Calculated density, minimum direct gap and effective electron mass of crystals that contain oxygen

The table lists density, minimum direct gap and effective electron mass for 7 crystals that contain oxygen, calculated with r2SCAN in the unnamed code.

```
crystal    structure  density (g/cm³)  minimum direct gap (eV)  electron mass (mₑ)
Mg2ZrTiO6       I4mm              3.5                      3.7                0.53
SrSn2PbO6      I-42m              7.8                      2.7                0.39
LuSbO4        I4_1/a              8.3                      3.1                0.37
AgAuRe2O8        I-4              8.0                      1.6                0.91
YBiTeO2         I4mm              7.7                      1.8                0.22
Y2Zr2O7        Fd-3m              5.4                      3.4                0.75
LuVO4       I4_1/amd              6.3                      3.3                1.17
```

Of all entries, LuSbO4 reaches the highest density, 8.3 g/cm³, while Mg2ZrTiO6 has the lowest density, 3.5 g/cm³. Crystals with a larger minimum direct gap tend to have a lower density. The tendency fails for LuSbO4 compared with YBiTeO2. Its minimum direct gap is larger (3.1 eV against 1.8 eV), but its density is higher (8.3 g/cm³ against 7.7 g/cm³).